The distance to the site's neighbours and density of states near the Fermi level of point defects in crystals that contain aluminium, calculated

Calculated values of distance to the site's neighbours and density of states near the Fermi level follow for 18 point defects in crystals that contain aluminium. Method: PBE. Program: unnamed code.

```
crystal,crystal structure,defect,mean distance to neighbours (Å),DOS within 0.4 eV of the Fermi level (states/eV per atom)
Al2CoRu,Heusler,"Cu-doped, cell of 32 atoms",2.572,0.42
Mg5Al3,Amm2,"Cd-doped, cell of 64 atoms",3.094,0.43
Hf4AlN3,P6_3/mmc,25% Si,2.989,0.27
HfAl2,P6_3/mmc,"Sc-doped, cell of 36 atoms",3.140,0.38
Al2FeB6,R-3m,25% Ge,2.434,0.25
Al2CoNi,Heusler,"Ag-doped, cell of 32 atoms",2.608,0.54
AlCo,CsCl type,12.5% Zn,2.484,0.43
Al3CoNiPt,C2/m,"Ir-doped, cell of 24 atoms",2.735,0.51
TiNbAl6,Cmmm,2.78% Sn,2.902,0.32
Al2PN,C222,"Se-doped, +0.8% biaxial strain in the (110) plane, cell of 32 atoms",2.435,0.06
Al5Mo,R-3c,3.33% Ga,2.812,0.25
AlCu2Ag,Cmmm,"Pd-doped, cell of 32 atoms",2.757,0.29
Nb2AlC,P6_3/mmc,12.5% B,2.217,0.37
Mg6AlSn,P-6m2,"In-doped, cell of 24 atoms",3.166,0.43
TaAlCo2,P4/mmm,25% V,2.667,0.78
LiAl,Fd-3m,"Ag-doped, cell of 32 atoms",2.747,0.18
AlBSb2,R3m,"Ge-doped, cell of 28 atoms",2.780,0.13
LaAl3Ag,I4mm,"Sn-doped, cell of 45 atoms",2.809,0.32
```

There is no clear relation between the density of states near the Fermi level and the distance to the site's neighbours in this table. The smallest distance to the site's neighbours is that of Nb2AlC with 12.5% B, 2.217 Å. The largest is that of In-doped Mg6AlSn, 3.166 Å.